**A table of crystals that contain zirconium and their formation energy and net spin moment per atom**

Here are 9 crystals that contain zirconium with their formation energy and net spin moment per atom. None of these numbers were measured. They come from PBE calculations run in GPAW.

```json
[
  {"crystal": "ZrTiFe2H2", "structure": "Amm2", "formation energy (eV/atom)": -0.20, "net moment per atom (μB)": 0.098},
  {"crystal": "Zr3Mn8Al", "structure": "P3m1", "formation energy (eV/atom)": -0.24, "net moment per atom (μB)": 0.221},
  {"crystal": "ZrCo3Si4", "structure": "Pmm2", "formation energy (eV/atom)": -0.37, "net moment per atom (μB)": 0.039},
  {"crystal": "ZrTiCr2N4", "structure": "P4/mmm", "formation energy (eV/atom)": -1.02, "net moment per atom (μB)": 0.668},
  {"crystal": "Zr2HfVS8", "structure": "P-4m2", "formation energy (eV/atom)": -1.09, "net moment per atom (μB)": 0.085},
  {"crystal": "ZrTiCo2O6", "structure": "R3", "formation energy (eV/atom)": -2.13, "net moment per atom (μB)": 0.600},
  {"crystal": "ZrTiNbO6", "structure": "P3m1", "formation energy (eV/atom)": -2.83, "net moment per atom (μB)": 0.111},
  {"crystal": "ZrTi2VO8", "structure": "Cmm2", "formation energy (eV/atom)": -2.88, "net moment per atom (μB)": 0.083},
  {"crystal": "Ba2ZrVO6", "structure": "P4/mmm", "formation energy (eV/atom)": -2.92, "net moment per atom (μB)": 0.100}
]
```

In this set, the formation energy does not track the net spin moment per atom. The two seem unrelated. Group the crystals by whether they contain oxygen. The 4 that do have a mean formation energy of -2.69 eV/atom. The others have -0.58 eV/atom.